Crystals of space group P4mm that contain iridium: density of states near the Fermi level, density and mean nearest-neighbour distance

The table below lists density of states near the Fermi level, density and mean nearest-neighbour distance for 11 crystals of space group P4mm that contain iridium, all calculated with PBE in CP2K.

```
crystal	DOS within 0.2 eV of the Fermi level (states/eV per atom)	density (g/cm³)	mean nearest-neighbour distance (Å)
La2Pd3IrSn4	0.62	8.93	2.83
La2Ga4Pd3Ir	0.83	8.86	2.69
Al3NiAgIr	0.26	8.56	2.59
Al3NiPtIr	0.32	10.79	2.57
Al4NiRhIr2	0.41	10.21	2.57
AlCuIrRu	0.90	11.83	2.56
TiAlCoIr	0.61	10.08	2.56
Al3CoPtIr	0.37	10.90	2.56
AlPd2Ir2As	0.57	12.10	2.46
AlPt2Ir2As	0.70	15.22	2.46
PtIr3Si4	0.58	12.89	2.43
```

The largest mean nearest-neighbour distance in the table belongs to La2Pd3IrSn4 at 2.83 Å, and the smallest to PtIr3Si4 at 2.43 Å. Crystals with a larger mean nearest-neighbour distance mostly have a lower density, though not in every case. La2Pd3IrSn4 goes against this: its mean nearest-neighbour distance is larger than that of Al3NiAgIr (2.83 Å against 2.59 Å), yet its density is higher, 8.93 g/cm³ against 8.56 g/cm³. The same thing happens with Al3NiPtIr and TiAlCoIr. Although Al3NiPtIr has a larger mean nearest-neighbour distance (2.57 Å vs. 2.56 Å), its density is higher, with 10.79 g/cm³ for Al3NiPtIr against 10.08 g/cm³ for TiAlCoIr.